**Computed formation energy and lattice parameter b of crystals of space group Fddd that contain carbon**

This table collects calculated values of formation energy and lattice parameter b for 9 crystals of space group Fddd that contain carbon. The calculations used PBE+U as implemented in VASP 6.6.1. The mean atomic mass in the table comes from the chemical formula, not from the calculations.

```json
[
  {"crystal": "EuMn2C2", "formation energy (eV/atom)": -0.039, "b (Å)": 8.631, "mean atomic mass (u)": 57},
  {"crystal": "GdPd2C2", "formation energy (eV/atom)": 0.426, "b (Å)": 9.083, "mean atomic mass (u)": 79},
  {"crystal": "Mn2CO4", "formation energy (eV/atom)": -1.849, "b (Å)": 9.113, "mean atomic mass (u)": 27},
  {"crystal": "EuPd2C2", "formation energy (eV/atom)": 0.495, "b (Å)": 9.514, "mean atomic mass (u)": 78},
  {"crystal": "EuIr2C2", "formation energy (eV/atom)": 0.168, "b (Å)": 9.591, "mean atomic mass (u)": 112},
  {"crystal": "EuOs2C2", "formation energy (eV/atom)": 0.146, "b (Å)": 9.246, "mean atomic mass (u)": 111},
  {"crystal": "EuPt2C2", "formation energy (eV/atom)": 0.333, "b (Å)": 10.117, "mean atomic mass (u)": 113},
  {"crystal": "EuRu2C2", "formation energy (eV/atom)": -0.015, "b (Å)": 9.139, "mean atomic mass (u)": 76},
  {"crystal": "GdOs2C2", "formation energy (eV/atom)": 0.078, "b (Å)": 9.207, "mean atomic mass (u)": 112}
]
```

Where the mean atomic mass is higher, the lattice parameter b is usually larger too. The tendency does not hold for GdPd2C2 and EuRu2C2. Although the mean atomic mass is higher for GdPd2C2, at 79 u compared with 76 u, its lattice parameter b of 9.083 Å is smaller than the 9.139 Å of EuRu2C2. The lattice parameter b is largest for EuPt2C2 (10.117 Å). It is smallest for EuMn2C2 (8.631 Å).